The table below has 15 films with (100) faces in it. The columns are density of states near the Fermi level and work function. None of it is measured. It all comes from r2SCAN+rVV10 runs in VASP 6.6.1. We didn't relax the structures in this step. They'd been relaxed with r2SCAN before.

```
crystal          crystal structure    film  DOS within 0.2 eV of the Fermi level (states/eV per atom)  work function (eV)
TlAuSe2(100)                 I-4m2   3.7 Å                                                       1.04               5.611
PdPtSi(100)                  I-4m2  12.1 Å                                                       0.29               5.090
CoNi2Si6(100)               I4/mmm   7.6 Å                                                       0.24               5.032
WGe2(100)                   I4/mmm   6.6 Å                                                       0.73               4.975
NiSi(100)                     Pmmn   8.8 Å                                                       0.38               4.915
RhW(100)                      Pmma  13.2 Å                                                       0.71               4.896
GaSb(100)                    I-4m2  13.6 Å                                                       0.42               4.444
LaPd2Sb2(100)               P4/nmm   4.6 Å                                                       0.52               4.372
NbWSi2Ge2(100)                C2/m  16.3 Å                                                       0.42               4.356
TiNbSi2Ge2(100)                 C2   8.5 Å                                                       0.50               4.338
WMo2(100)                     Fmmm   7.8 Å                                                       0.89               4.222
LaRhGe3(100)                  I4mm   6.6 Å                                                       0.34               4.031
Sc2AlSi2(100)               P4/mbm  19.6 Å                                                       0.43               3.638
TiAl(100)                   P4/nmm   5.6 Å                                                       0.71               3.635
HfSi(100)                     Pnma   3.4 Å                                                       0.81               3.090
```

The work function runs from 3.090 eV for HfSi(100) up to 5.611 eV for TlAuSe2(100). Compare the work function with the density of states near the Fermi level. There's no clear pattern in this table. Here's a pair worth a look. Work function: 5.032 eV for CoNi2Si6(100), 4.975 eV for WGe2(100). Close. Density of states near the Fermi level: 0.24 states/eV per atom and 0.73 states/eV per atom. Not close.